## Crystals that contain indium: minimum optical phonon frequency, shear modulus, elastic constant C44 and formation energy

This table summarizes minimum optical phonon frequency, shear modulus, elastic constant C44 and formation energy of 16 crystals that contain indium, as computed at the MACE-MPA-0 level with MACE.

| crystal | structure | min. optical phonon at Γ (cm⁻¹) | shear modulus (GPa) | C44 (GPa) | formation energy (eV/atom) |
|---|---|---|---|---|---|
| In2Cu2O5 | P6_3/mmc | -173.42 | 25.4 | 27.1 | -1.09 |
| Y2GaInS6 | P-6m2 | -136.39 | 16.0 | 29.8 | -1.25 |
| Sc2AlInO6 | P-6m2 | -122.48 | 63.4 | 82.9 | -2.96 |
| In3B2Sb4P | R3m | 17.90 | 11.2 | 8.1 | 0.25 |
| In3SbAsP | P3m1 | 33.20 | 18.8 | 16.0 | -0.17 |
| Ta4InTe4Se4 | F-43m | 44.71 | 16.9 | 18.9 | -0.57 |
| In5AsP4 | I-4m2 | 50.18 | 26.9 | 36.8 | -0.23 |
| In2AsP | R3m | 52.54 | 24.1 | 20.6 | -0.23 |
| AlIn2Sb2P | I-4m2 | 56.69 | 22.4 | 30.3 | -0.15 |
| InAgPt6 | P4/mmm | 64.30 | 54.6 | 76.8 | -0.16 |
| In2Ni3Sn | P-6m2 | 69.00 | 48.7 | 44.1 | -0.21 |
| Mg3InB | Pm-3m | 77.72 | 20.3 | 10.8 | 0.17 |
| Hf2InFe4As | R-3m | 78.03 | 55.6 | 45.5 | -0.11 |
| InNi6As | P4/mmm | 100.57 | 68.2 | 88.6 | -0.13 |
| Mn6GaInC2 | P4/mmm | 105.76 | 88.7 | 85.4 | -0.13 |
| In2Pt | antifluorite | 126.85 | 27.5 | 32.9 | -0.50 |

A higher elastic constant C44 mostly goes with a higher shear modulus, though not in every case. For Y2GaInS6 and Mg3InB, the trend is reversed: 29.8 GPa against 10.8 GPa in elastic constant C44, but 16.0 GPa against 20.3 GPa in shear modulus, so the shear modulus of Y2GaInS6 is lower. With 88.7 GPa, the shear modulus of Mn6GaInC2 is the highest in the set. At the other end, In3B2Sb4P has 11.2 GPa. Crystals that contain antimony (3 in total) have a mean shear modulus of 17.5 GPa, against 41.3 GPa for the others.

Where the table lists a negative phonon frequency, the frequency is imaginary. This result implies that the crystal is not stable in the structure considered.